Computed band gap, density and mean nearest-neighbour distance of crystals of space group P2_1/m that contain rubidium

This table gives the band gap, density and mean nearest-neighbour distance of 9 crystals of space group P2_1/m that contain rubidium. The values come from PBEsol calculations run in VASP. The column with the mean atomic mass comes from the formula alone. With PBEsol, calculated band gaps usually fall short of measured ones.

```
crystal    band gap (eV)  density (g/cm³)  mean nearest-neighbour distance (Å)  mean atomic mass (u)
RbSO2F               4.1              2.9                                 1.83                  33.7
RbClO3               5.5              2.9                                 1.79                  33.8
RbY2AgF8             2.7              4.7                                 2.27                  43.6
Rb2AgPO4             2.1              4.7                                 1.97                  46.7
Rb2AgAsO4            1.4              4.9                                 2.07                  52.2
RbGeCl3              3.5              2.9                                 2.53                  52.9
Rb2AgSbO4            1.0              4.7                                 2.15                  58.1
RbSnCl3              2.8              3.2                                 2.69                  62.1
CsRb                 0.0              1.9                                 4.96                 109.2
```

The mean nearest-neighbour distance ranges from 1.79 Å for RbClO3 to 4.96 Å for CsRb. The mean nearest-neighbour distance and the mean atomic mass tend to rise together. Where the mean nearest-neighbour distance is larger, the mean atomic mass is mostly higher too. RbY2AgF8 and Rb2AgAsO4 form an exception. The mean nearest-neighbour distance of RbY2AgF8 is 2.27 Å, against 2.07 Å for Rb2AgAsO4. The mean atomic mass of RbY2AgF8 is 43.6 u, which is lower than the 52.2 u of Rb2AgAsO4. Consider the series Rb2AgPO4 1.97 Å, Rb2AgAsO4 2.07 Å, Rb2AgSbO4 2.15 Å. One element moves down its group, and the mean nearest-neighbour distance rises at every step.